Calculations with PBE in VASP gave the maximum zone-centre phonon frequency without LO shift, minimum optical phonon frequency and mean nearest-neighbour distance of the 12 crystals that contain antimony in this table.

| crystal | max. phonon at Γ, no LO shift (cm⁻¹) | min. optical phonon at Γ (cm⁻¹) | mean nearest-neighbour distance (Å) |
|---|---|---|---|
| CaSb2O6 (P-31m) | 629.1 | 137 | 2.0660 |
| Al3Sb2As (I-4m2) | 341.4 | 62 | 2.6073 |
| Ga4SbAsP2 (Pmm2) | 323.1 | 60 | 2.4546 |
| AgSbS2 (R-3m) | 239.4 | 55 | 2.7799 |
| CdSnSbN (P3m1) | 528.6 | 48 | 2.3403 |
| Al2InSb2As (P3m1) | 314.4 | 36 | 2.6611 |
| In3Sb2P (I-4m2) | 260.2 | 35 | 2.7472 |
| Ba2SbI (P4/mmm) | 108.1 | 35 | 3.5079 |
| In4SbP3 (Amm2) | 291.3 | 34 | 2.6174 |
| In4SbAsP2 (Pm) | 287.1 | 33 | 2.6305 |
| Ga2InBSb4 (P3m1) | 506.0 | 30 | 2.5744 |
| LiCu2SbI6 (P4/m) | 319.4 | −102 | 2.9708 |

Ba2SbI has the largest mean nearest-neighbour distance in the table, 3.5079 Å. CaSb2O6 has the smallest mean nearest-neighbour distance, 2.0660 Å. As a tendency, the mean nearest-neighbour distance is smaller where the maximum zone-centre phonon frequency without LO shift is higher. LiCu2SbI6 breaks this tendency: its maximum zone-centre phonon frequency without LO shift is higher than that of In4SbAsP2 (319.4 cm⁻¹ against 287.1 cm⁻¹), yet its mean nearest-neighbour distance is larger (2.9708 Å against 2.6305 Å).

Read each negative value in the table as an imaginary frequency. If one appears, the structure is not stable as given.